For 11 crystals of space group Cm that contain carbon, the density of states near the Fermi level, volume per atom and lattice parameter b given here come from PBE calculations run in CP2K 2026.2. The mean atomic mass needs no calculation of the crystal and is derived from the formula alone.

```
crystal    DOS within 0.2 eV of the Fermi level (states/eV per atom)  volume per atom (Å³)  mean atomic mass (u)  b (Å)
TaNb2VC2                                                         0.4                13.435                    74   3.10
Si3Pb5C2                                                         0.4                24.411                   114   3.28
Ta2Nb4C3                                                         0.3                14.151                    86   3.14
NbW3CN3                                                          0.5                12.424                    87   3.06
Si2Ge2SnC                                                        0.2                19.451                    55   3.69
Hf2TaVC2                                                         0.7                14.377                   102   3.19
VW2CN2                                                           0.4                 9.821                    76   2.86
Si9C                                                             0.0                18.017                    26   3.70
Si5GeC4                                                          0.1                12.112                    26   3.18
Si3Ge5C2                                                         0.1                17.513                    47   3.65
HfSi3SnC3                                                        0.3                14.475                    52   3.11
```

Among these crystals, the highest density of states near the Fermi level belongs to Hf2TaVC2 and the lowest density of states near the Fermi level to Si9C. In general, the density of states near the Fermi level is higher where the mean atomic mass is higher. Compare Si3Pb5C2 with NbW3CN3: the mean atomic mass is 114 u against 87 u, while the density of states near the Fermi level is 0.4 states/eV per atom against 0.5 states/eV per atom, so the density of states near the Fermi level of Si3Pb5C2 is lower despite its higher mean atomic mass. With PBE, calculated volumes tend to be slightly too large. The densities are correspondingly slightly too low.